Calculated with optB88-vdW in SIESTA: elastic constant C11, elastic constant C44 and formation energy for 7 crystals that contain tellurium.

```
crystal     structure  C11 (GPa)  C44 (GPa)  formation energy (eV/atom)
ZnBeTeSe         P3m1       97.6       25.6                      -0.500
Sc4GeTe7        P-3m1       81.3       22.9                      -1.081
Zn6Te2Se3S       P3m1      101.8       19.1                      -0.624
Y4PTe3          Pm-3m      176.9       17.5                      -1.438
Zn4TeSe3          R3m       98.2       17.4                      -0.608
CdTe         wurtzite       52.9        9.5                      -0.381
HgTe         wurtzite       57.2        8.3                      -0.170
```

Formation energy is highest for HgTe (-0.170 eV/atom) and lowest for Y4PTe3 (-1.438 eV/atom). A higher elastic constant C11 generally goes with a lower formation energy here, though not in every case. One exception: the elastic constant C11 of Zn4TeSe3 is higher than that of Sc4GeTe7, 98.2 GPa against 81.3 GPa, yet its formation energy, -0.608 eV/atom, is higher than -1.081 eV/atom.